### The longitudinal speed of sound, Debye temperature and Poisson's ratio of crystals of three elements

I ran PW91 calculations in GPAW 26.7.0 for 11 crystals of three elements, and the table below gives the longitudinal speed of sound, Debye temperature and Poisson's ratio that came out of them. Unlike the other columns, the mean atomic mass was not calculated but simply taken from the formula.

| crystal | mean atomic mass (u) | longitudinal speed of sound (km/s) | elastic Debye temperature (K) | Poisson's ratio |
|---|---|---|---|---|
| MgZnO2 (P4/mmm) | 30 | 7.416 | 647.85 | 0.2650 |
| CaSnO3 (cubic perovskite) | 41 | 7.155 | 565.93 | 0.2646 |
| Al4SbAs3 (P-43m) | 57 | 5.438 | 352.94 | 0.2542 |
| GaAl3As4 (P-43m) | 56 | 5.515 | 366.99 | 0.2499 |
| GaAlAs2 (P-4m2) | 62 | 5.257 | 350.93 | 0.2462 |
| Ga3AlAs4 (P-43m) | 67 | 5.029 | 336.71 | 0.2423 |
| ScInN2 (P4/mmm) | 47 | 7.225 | 605.01 | 0.2410 |
| BaSnO3 (cubic perovskite) | 61 | 6.098 | 489.25 | 0.2284 |
| Na4HF3 (Pm-3m) | 19 | 5.679 | 474.03 | 0.2252 |
| Na2HF (P4/mmm) | 16 | 5.698 | 478.40 | 0.2127 |
| Na4H3F (Pm-3m) | 14 | 5.735 | 484.35 | 0.1978 |

If you rank the crystals by longitudinal speed of sound and then by Debye temperature, you get the same ranking both times. The highest Debye temperature belongs to MgZnO2 and the lowest Debye temperature belongs to Ga3AlAs4, with values of 647.85 K and 336.71 K.